Computed band gaps of crystals of two elements

For 7 crystals of two elements, the band gaps were obtained from PBE+D3(BJ) calculations carried out in GPAW, and the results are compiled below. Mean atomic masses were obtained from the formulae rather than from the calculations.

```
crystal  structure  band gap (eV)  mean atomic mass (u)
In2Te3    I4_1/amd           0.00                122.49
NbSe2          R3m           0.00                 83.62
ZrSe2     P6_3/mmc           0.00                 83.06
BaF2      fluorite           6.72                 58.44
Sb2O3         Fdd2           2.83                 58.30
GeO2        rutile           1.31                 34.88
MgF2        rutile           7.03                 20.77
```

In most cases, the mean atomic mass is lower where the band gap is larger. This tendency is not followed by BaF2 and GeO2. Although the band gap of BaF2 is larger (6.72 eV against 1.31 eV), its mean atomic mass of 58.44 u is higher than the 34.88 u of GeO2. Band gaps obtained with PBE+D3(BJ) are usually smaller than measured ones.